# Outward shift of the neighbours and maximum shift of a host atom for a set of point defects in crystals that contain phosphorus

Each row holds one of 7 point defects in crystals that contain phosphorus, together with its outward shift of the neighbours and maximum shift of a host atom. The values come from GFN1-xTB calculations run in tblite 0.8.0.

```
crystal     crystal structure                                                                     defect  mean outward shift of neighbours (Å)  max. shift of a host atom (Å)
Ga5InP6                    Cm                                  P vacancy (site 5 of 6), cell of 23 atoms                                 −0.19                           0.59
AlP                      Imm2  P-on-Al antisite, −1% biaxial strain in the (110) plane, cell of 32 atoms                                  0.00                           0.29
AlGa4In3P8                 Pm                                 In vacancy (site 1 of 3), cell of 31 atoms                                 −0.13                           0.21
InP                 rock salt                                         In-on-P antisite, cell of 32 atoms                                  0.18                           0.18
AlGa2As2P                Imm2                                        Ga-on-Al antisite, cell of 30 atoms                                  0.07                           0.07
Al5GaAs5P                  Pm                          Ga-on-Al antisite (site 1 of 5), cell of 24 atoms                                  0.06                           0.07
Al4As3P                  Pmm2                                         As-on-P antisite, cell of 32 atoms                                  0.06                           0.06
```

On the whole, outward shift of the neighbours and maximum shift of a host atom move in opposite directions: where the outward shift of the neighbours is larger, the maximum shift of a host atom tends to be smaller. For the In-on-P antisite in InP and the As-on-P antisite in Al4As3P the tendency is reversed: outward shift of the neighbours 0.18 Å against 0.06 Å, maximum shift of a host atom 0.18 Å against 0.06 Å, so the In-on-P antisite in InP has the larger outward shift of the neighbours but the larger maximum shift of a host atom. Averaged over the 3 crystals that contain arsenic, the maximum shift of a host atom is 0.07 Å, against 0.32 Å for the rest.